## Calculated mean nearest-neighbour distance, density and formation energy of crystals that contain aluminium

For 18 crystals that contain aluminium I computed the mean nearest-neighbour distance, density and formation energy with PET-OMAD-S. The calculations were carried out in UPET 0.3.1, and the table summarizes the results. The mean atomic mass is given for reference and comes from the chemical formula, not from any calculation.

| crystal | structure | mean atomic mass (u) | mean nearest-neighbour distance (Å) | density (g/cm³) | formation energy (eV/atom) |
|---|---|---|---|---|---|
| Sc3AlInN5 | I4mm | 34.67 | 2.13 | 5.24 | -1.400 |
| TiAl3N4 | Pm-3m | 23.11 | 2.05 | 4.46 | -1.400 |
| TiAlN2 | P-4m2 | 25.72 | 1.93 | 3.79 | -1.354 |
| Al5GaN6 | P4/mmm | 24.06 | 2.02 | 4.71 | -1.182 |
| Sc2Al3Ga2N7 | Cm | 29.17 | 2.03 | 5.09 | -1.166 |
| Y2AlInN4 | Pmm2 | 46.96 | 2.24 | 6.26 | -1.098 |
| Al5InN6 | P-3m1 | 27.81 | 2.06 | 5.14 | -1.057 |
| InAlN2 | Pmn2_1 | 42.45 | 1.95 | 5.53 | -0.693 |
| Li2AlGaTe4 | I-4 | 77.62 | 2.65 | 4.39 | -0.621 |
| Al7SbAs6 | R3m | 54.30 | 2.47 | 3.80 | -0.371 |
| Al3Ga2InAs4P2 | P1 | 58.07 | 2.42 | 4.23 | -0.366 |
| Al2Pt4P3I3 | P3m1 | 108.99 | 2.47 | 8.79 | -0.349 |
| Al3GaIn8P12 | P1 | 60.04 | 2.44 | 4.23 | -0.299 |
| AlIn7As8 | Pmm2 | 89.38 | 2.59 | 5.39 | -0.220 |
| KNaAl2Ge2 | P4mm | 43.55 | 2.81 | 3.08 | -0.198 |
| Ta3Al2W3 | R32 | 143.54 | 2.59 | 14.82 | -0.098 |
| AlIn2BSb2As2 | Amm2 | 82.60 | 2.41 | 5.40 | 0.087 |
| AlInB4Sb6 | Cm | 76.30 | 2.35 | 5.78 | 0.402 |

On the whole, the formation energy rises with the mean atomic mass: where the mean atomic mass is higher, the formation energy is mostly higher too. An exception is Li2AlGaTe4: its mean atomic mass of 77.62 u is higher than that of KNaAl2Ge2 (43.55 u), but its formation energy is lower, -0.621 eV/atom compared with -0.198 eV/atom.

Whether all of these crystals can be prepared is not addressed by calculations of this type, and several of them have so far been proposed only on paper.